The table lists the shear modulus and minimum optical phonon frequency of 10 crystals of space group Pm, as calculated with PET-OMAD-S in UPET.

\begin{tabular}{lrr}
\hline
crystal & shear modulus (GPa) & min. optical phonon at Γ (cm⁻¹) \\
\hline
WSiGe & 153 & 125 \\
Al5GaN6 & 112 & 150 \\
HfTi2NbSi8 & 93 & 127 \\
Hf3NbAlSi3 & 85 & 98 \\
HfGe5N8 & 52 & 68 \\
AlB5Sb3N3 & 30 & 75 \\
AlGaIn6As8 & 26 & 34 \\
Al2Cu3Ag3 & 23 & 68 \\
InCuAgSn & 13 & 44 \\
GaSbAs2 & 10 & 22 \\
\hline
\end{tabular}

The minimum optical phonon frequency ranges from 22 cm⁻¹ for GaSbAs2 to 150 cm⁻¹ for Al5GaN6. Crystals with a higher shear modulus mostly have a higher minimum optical phonon frequency as well. One exception is given by WSiGe and Al5GaN6, with values of shear modulus of 153 GPa and 112 GPa and values of minimum optical phonon frequency of 125 cm⁻¹ and 150 cm⁻¹. Here the crystal with the higher shear modulus, WSiGe, has the lower minimum optical phonon frequency. The 3 crystals that contain silicon have a mean minimum optical phonon frequency of 117 cm⁻¹, against 66 cm⁻¹ for the remaining crystals.